# Crystals of space group R-3m that contain nitrogen, computed band gap, volume per atom, lattice parameter c and formation energy

For 6 crystals of space group R-3m that contain nitrogen, band gap, volume per atom, lattice parameter c and formation energy were calculated with OFR2, using VASP. The results are tabulated below.

| crystal | band gap (eV) | volume per atom (Å³) | c (Å) | formation energy (eV/atom) |
|---|---|---|---|---|
| ZnCN2 | 2.03 | 10.537 | 14.0092 | −0.086 |
| MgCN2 | 3.71 | 10.744 | 14.1312 | −0.712 |
| CdCN2 | 2.28 | 13.166 | 14.5392 | −0.012 |
| SrCN2 | 3.12 | 16.941 | 15.0660 | −0.936 |
| InCd2N | 0.00 | 18.502 | 21.7495 | 0.295 |
| Mg2InN | 0.00 | 16.605 | 22.3667 | −0.548 |

Of all entries, InCd2N shows the largest volume per atom (18.502 Å³) and ZnCN2 the smallest (10.537 Å³). Crystals with a larger lattice parameter c mostly have a larger volume per atom as well. An exception: Mg2InN has a larger lattice parameter c than SrCN2 (22.3667 Å, 15.0660 Å), while its volume per atom of 16.605 Å³ is smaller than the 16.941 Å³ of SrCN2.